Phosphorus-doped crystals: substitution energy and density of states near the Fermi level

The following table contains substitution energy and density of states near the Fermi level for 19 phosphorus-doped crystals. The values were calculated with VASP at the PBE+D3(BJ) level.

| crystal | crystal structure | defect | substitution energy (eV) | DOS within 0.4 eV of the Fermi level (states/eV per atom) |
|---|---|---|---|---|
| SbAs7 | Pm | P-doped, cell of 32 atoms | 0.18 | 0.168 |
| HfTeSe | P3m1 | P-doped, cell of 27 atoms | 1.23 | 0.206 |
| NbMo3SeS7 | P3m1 | P-doped, cell of 36 atoms | 2.17 | 0.212 |
| TiS2 | CdI2 type | P-doped, +1.5% biaxial strain in the (0001) plane, cell of 27 atoms | 2.00 | 0.226 |
| PtSe2 | CdI2 type | P-doped, +1.6% biaxial strain in the (0001) plane, cell of 27 atoms | 0.24 | 0.244 |
| Y2Te5 | Cmcm | P-doped, cell of 28 atoms | 1.67 | 0.269 |
| Pt3TeSe5 | P3m1 | P-doped, cell of 36 atoms | 0.40 | 0.293 |
| TaSnSe2S2 | Pm | P-doped, cell of 24 atoms | 1.56 | 0.302 |
| HfTiTe2Se2 | P3m1 | P-doped, cell of 24 atoms | 0.91 | 0.326 |
| ZrTiTe2Se2 | Pm | P-doped, cell of 24 atoms | 1.21 | 0.341 |
| VWO4 | P-6m2 | P-doped, cell of 24 atoms | 4.14 | 0.356 |
| VWSe2S2 | P-6m2 | P-doped, cell of 24 atoms | 1.34 | 0.370 |
| TaMoS4 | P-6m2 | P-doped, cell of 54 atoms | 1.74 | 0.380 |
| Ti3Te2Se4 | P-3m1 | P-doped, cell of 36 atoms | 0.53 | 0.402 |
| Ta2WMoS8 | Cm | P-doped, cell of 24 atoms | 2.20 | 0.468 |
| ZrVS4 | P-6m2 | P-doped, +1% biaxial strain in the (0001) plane, cell of 24 atoms | 2.50 | 0.477 |
| NbWSe3S | P3m1 | P-doped, cell of 24 atoms | 1.62 | 0.479 |
| PdPtTe2 | R3m | P-doped, cell of 28 atoms | 0.70 | 0.480 |
| TaSe2 | P6_3mc | P-doped, cell of 36 atoms | 1.21 | 0.646 |

- No systematic connection is found between the substitution energy and the density of states near the Fermi level of the crystals listed.
- The mean substitution energy amounts to 2.66 eV among the 3 crystals that contain vanadium and to 1.22 eV among the rest.
- Of all entries, the substitution energy is highest for P-doped VWO4 (4.14 eV) and lowest for P-doped SbAs7 (0.18 eV).

All defects are neutral. Their energies are given for atoms exchanged with the pure elements.